Table of gap between filled and empty levels and maximum atomic spin moment for oxygen vacancies

For 6 oxygen vacancies, gap between filled and empty levels and maximum atomic spin moment were calculated with HSE06 using VASP 6.6.1. The results are listed below. All structures had been relaxed with PBE before these calculations.

| crystal | crystal structure | defect | gap between filled and empty levels (eV) | max. spin moment of an atom (μB) |
|---|---|---|---|---|
| Ba2TeO | C2/m | O vacancy, +0.75% biaxial strain in the (11-20) plane, cell of 35 atoms | 0.1 | 0.00 |
| SrTi2PbO6 | Pmm2 | O vacancy (site 1 of 4), cell of 29 atoms | 0.8 | 0.00 |
| LiCrO2 | C2/m | O vacancy, cell of 31 atoms | 2.8 | 3.19 |
| CrBiO3 | R32 | O vacancy (6-fold site), cell of 29 atoms | 1.6 | 3.65 |
| MnO | R-3m | O vacancy, cell of 27 atoms | 2.4 | 4.52 |
| GdH3O3 | P6_3/m | O vacancy, cell of 27 atoms | 4.9 | 6.85 |

Crystals with a larger gap between filled and empty levels mostly have a larger maximum atomic spin moment as well. An exception: the O vacancy in LiCrO2 has a gap between filled and empty levels of 2.8 eV against 1.6 eV for the O vacancy in CrBiO3, so the larger value, but a maximum atomic spin moment of 3.19 μB against 3.65 μB, which is smaller.